Density of states near the Fermi level and Fermi velocity of crystals that contain cobalt

For 18 crystals that contain cobalt we computed the density of states near the Fermi level and Fermi velocity with rev-vdW-DF2 in VASP, and the results are collected in the table. The crystal structures were relaxed beforehand with PBEsol, a different method from the one used for these values. Unlike the other columns, the mean atomic mass needs no calculation. It follows from the formula.

| crystal | DOS within 0.2 eV of the Fermi level (states/eV per atom) | mean atomic mass (u) | mean Fermi velocity (×10⁵ m/s) |
|---|---|---|---|
| CoSi2 (fluorite) | 0.338 | 38.37 | 7.58 |
| Co2GeP (P-6m2) | 0.582 | 55.37 | 5.09 |
| HfCo (CsCl type) | 1.037 | 118.71 | 3.62 |
| AlCo (R-3m) | 0.909 | 42.96 | 3.50 |
| NbCoCuAg (Pmmm) | 0.868 | 80.81 | 3.50 |
| CoGe (R-3m) | 0.839 | 65.78 | 3.43 |
| FeCoNiPt (Pmmm) | 0.704 | 92.14 | 3.42 |
| CoCu (CsCl type) | 0.903 | 61.24 | 3.16 |
| CoCu (C2/m) | 0.855 | 61.24 | 2.96 |
| CoNiPtRu (Pmmm) | 1.680 | 103.44 | 2.63 |
| AlCoCuRu (P4mm) | 1.215 | 62.63 | 2.56 |
| V2MnCo (P4/mmm) | 0.892 | 53.94 | 2.55 |
| MnCoNiPt (Pmmm) | 1.125 | 91.91 | 2.54 |
| AlCoNiCu (P4mm) | 0.901 | 52.04 | 2.42 |
| FeCoNi (P3m1) | 1.298 | 57.82 | 2.38 |
| VCo3 (I4/mmm) | 1.157 | 56.94 | 2.31 |
| CoNiCuPt (Pmmm) | 1.385 | 94.06 | 2.28 |
| CoNiPtW (Pmmm) | 1.315 | 124.14 | 2.22 |

The density of states near the Fermi level and the Fermi velocity broadly run against each other here. Where the density of states near the Fermi level is higher, the Fermi velocity is mostly lower. An example that breaks the trend is HfCo, which has a higher density of states near the Fermi level than CoCu (C2/m) (1.037 states/eV per atom and 0.855 states/eV per atom) but a Fermi velocity that is higher (3.62 ×10⁵ m/s and 2.96 ×10⁵ m/s). We see the same kind of deviation for CoNiPtRu relative to VCo3. Its density of states near the Fermi level is higher (1.680 states/eV per atom, compared with 1.157 states/eV per atom for VCo3), and still its Fermi velocity is higher, at 2.63 ×10⁵ m/s as opposed to 2.31 ×10⁵ m/s. Sorted from the highest Fermi velocity to the lowest Fermi velocity, the list starts with CoSi2 at 7.58 ×10⁵ m/s and ends with CoNiPtW at 2.22 ×10⁵ m/s.